The table below lists the minimum direct gaps of 10 crystals that contain oxygen, calculated with WC in FLEUR. Before these calculations, all structures had been relaxed with PBEsol. From the formula alone follows the mean atomic mass, so this column is not a calculated result.

```
crystal	structure	mean atomic mass (u)	minimum direct gap (eV)
HfO2	Pbca	70.16	3.967
YTaO4	I4_1/a	55.64	4.644
SnO2	P4_2/nmc	50.24	0.995
Y2O3	P-3m1	45.16	4.552
ZrO2	P2_1/c	41.07	3.640
AlInO3	R3c	37.96	2.400
AlInO3	R32	37.96	2.783
MgZnO2	R-3m	30.42	2.924
LiNbO3	R-3c	29.57	2.667
AlGaO3	R32	28.94	4.150
```

The minimum direct gap ranges from 0.995 eV for SnO2 to 4.644 eV for YTaO4. In this set of crystals, the mean atomic mass does not follow the minimum direct gap in any clear way.